**Interlayer binding energy and mean nearest-neighbour distance for a set of sheets that contain selenium**

We ran rev-vdW-DF2 calculations in Quantum ESPRESSO for 11 sheets that contain selenium and report their interlayer binding energy and mean nearest-neighbour distance in the following table.

```
crystal                           form  binding energy of the two layers (J/m²)  mean nearest-neighbour distance (Å)
MoSe2          turned 180°, Se over Mo                                    0.344                                 2.54
WSe2            turned 180°, Se over W                                    0.344                                 2.54
MoSeS     turned 180°, S over a hollow                                    0.326                                 2.45
MoTeSe   turned 180°, Te over a hollow                                    0.309                                 2.61
PbSe           turned 180°, Pb over Pb                                    0.283                                 2.82
In2SeS       parallel, S over a hollow                                    0.247                                 2.61
SnSeS             parallel, Se over Sn                                    0.240                                 2.65
HgGeSe2           parallel, Se over Se                                    0.207                                 2.62
GaSe              parallel, Se over Se                                    0.159                                 2.46
GaInSe2        turned 180°, Se over Se                                    0.158                                 2.58
GeSe              parallel, Ge over Se                                    0.153                                 2.55
```

For these crystals, knowing the interlayer binding energy tells you little about the mean nearest-neighbour distance. Averaged over the 3 crystals that contain molybdenum, the interlayer binding energy is 0.326 J/m². For the rest it is 0.224 J/m².